### Calculated band gap and density for crystals that contain sulfur

The table lists the band gap and density of 10 crystals that contain sulfur. I calculated all values with LDA in SIESTA 5.4.2.

```
crystal           band gap (eV)  density (g/cm³)
CdHg2S3 (P3m1)             0.00            6.800
LiTaS3 (Amm2)              0.00            4.368
Fe2SeS (P-6m2)             0.00            7.271
Sn2TeS (P4/mmm)            0.00            5.999
Ga4Te3S3 (Immm)            0.00            5.854
RuS2 (Pa-3)                0.43            6.342
Mo4Te5S3 (Pm)              0.45            7.025
W2Mo2Te6SeS (Pm)           0.48            8.610
PtSn3S8 (C2/m)             0.56            5.436
SrMgS2 (P4/mmm)            1.56            3.284
```

Across the table, the band gap and the density vary without a clear pattern between them. Measured band gaps are usually larger than those calculated with LDA.